# Formation energy, density and lattice parameter a for a set of crystals with the Heusler structure that contain rhodium

The table lists the formation energy, density and lattice parameter a of 13 crystals with the Heusler structure that contain rhodium, calculated with PBEsol in VASP. The mean atomic mass listed in the table is obtained from the formula and does not depend on the calculations.

| crystal | formation energy (eV/atom) | density (g/cm³) | a (Å) | mean atomic mass (u) |
|---|---|---|---|---|
| LiAl2Rh | -0.705 | 5.08 | 5.98 | 41.0 |
| AlGaRh2 | -0.896 | 9.47 | 5.96 | 75.6 |
| Mg2AgRh | -0.342 | 6.78 | 6.33 | 64.8 |
| Al2RhRu | -0.909 | 8.17 | 5.94 | 64.5 |
| LiIn2Rh | -0.442 | 8.49 | 6.43 | 84.9 |
| HfInRh2 | -0.774 | 12.66 | 6.40 | 124.8 |
| Mn2CoRh | 0.004 | 9.18 | 5.81 | 67.9 |
| Ga2RhRu | -0.546 | 10.68 | 5.98 | 85.9 |
| Zn2RhRu | -0.047 | 10.50 | 5.96 | 83.7 |
| LiSc2Rh | -0.524 | 4.86 | 6.49 | 49.9 |
| LiGa2Rh | -0.568 | 7.71 | 5.99 | 62.3 |
| LiRh2Sn | -0.555 | 9.62 | 6.12 | 82.9 |
| MnRh2Sn | -0.406 | 10.56 | 6.20 | 94.9 |

HfInRh2 and LiSc2Rh mark the two ends of the density range, at 12.66 g/cm³ and 4.86 g/cm³ respectively. A higher mean atomic mass is, for most entries, accompanied by a higher density. One exception concerns LiIn2Rh and AlGaRh2. The mean atomic mass is higher for LiIn2Rh (84.9 u) than for AlGaRh2 (75.6 u), whereas the density is lower for LiIn2Rh (8.49 g/cm³) than for AlGaRh2 (9.47 g/cm³). Compared with AlGaRh2, LiIn2Rh has heavier atoms and yet a lower density. Its atoms take up more room (16.6 Å³ against 13.3 Å³ per atom), and because density equals mean atomic mass over volume per atom, this fully accounts for the result. Replacing one element successively by those below it in its group raises the density at each step (LiAl2Rh 5.08 g/cm³, LiGa2Rh 7.71 g/cm³, LiIn2Rh 8.49 g/cm³). The 5 crystals that contain lithium have a mean density of 7.15 g/cm³, compared with 9.75 g/cm³ for the others.